# The formation energy and elastic constant C13 of crystals of space group R3m that contain tellurium

The table below collects the formation energy and elastic constant C13 of 10 crystals of space group R3m that contain tellurium, all of which were calculated with MACE-MPA-0+D3(BJ) in MACE.

| crystal | formation energy (eV/atom) | C13 (GPa) |
|---|---|---|
| GaInTe2 | -0.31 | 10.77 |
| NbAu3Te3Se | -0.19 | 22.08 |
| MoTeSe | -0.47 | 27.88 |
| NbCu3Te3Se | -0.26 | 15.40 |
| SbAsTeSe2 | -0.14 | 33.26 |
| MgZn4Te5 | -0.46 | 32.23 |
| Zn4TeSe3 | -0.59 | 36.31 |
| As2Te2S | -0.04 | 42.70 |
| NbAg3Te3Se | -0.18 | 18.76 |
| ScSb3Te5S | -0.43 | 24.80 |

The formation energy offers little guidance as to the elastic constant C13 here, since the two show no clear connection across the table. Within this set, As2Te2S has the highest formation energy, at -0.04 eV/atom, whereas Zn4TeSe3 has the lowest formation energy, at -0.59 eV/atom. No uniform trend in the formation energy is found along NbCu3Te3Se -0.26 eV/atom, NbAg3Te3Se -0.18 eV/atom, NbAu3Te3Se -0.19 eV/atom, even though only one element is exchanged for the next one down its group.